**Calculated effective electron masses for crystals that contain cadmium**

For 13 crystals that contain cadmium I computed the effective electron masses using PBE+D3(BJ) as implemented in CP2K 2026.2. The values are collected below. I did not calculate the mean atomic mass. It comes from the chemical formula alone.

```
crystal             mean atomic mass (u)  electron mass (mₑ)
Cd2SeSO8 (Amm2)                       39               0.411
ZnCdP2S6 (C2)                         43               0.284
CdGeCl6 (R3)                          50               0.944
GaInCdO4 (R3m)                        52               0.135
Li2CdSiSe4 (I-4)                      59               0.259
CdCl2 (R-3m)                          61               0.364
ZnCdSeS (Pmm2)                        72               0.105
CdS (wurtzite)                        72               0.121
Zn4CdTe2S3 (R3m)                      73               0.107
CdAg2SiSe4 (I-4)                      84               0.089
Zn3CdTe2Se2 (Cmm2)                    90               0.078
CdSe (wurtzite)                       96               0.061
ZnCdTe2 (P3m1)                       108               0.074
```

Of all entries, CdGeCl6 comes out with the largest effective electron mass (0.944 mₑ), while CdSe has the smallest (0.061 mₑ). I see the effective electron mass and the mean atomic mass moving in opposite directions in most cases: a crystal with a larger effective electron mass usually has a lower mean atomic mass. CdCl2 does not fit this: its effective electron mass is larger than that of GaInCdO4 (0.364 mₑ against 0.135 mₑ), yet its mean atomic mass is higher (61 u against 52 u).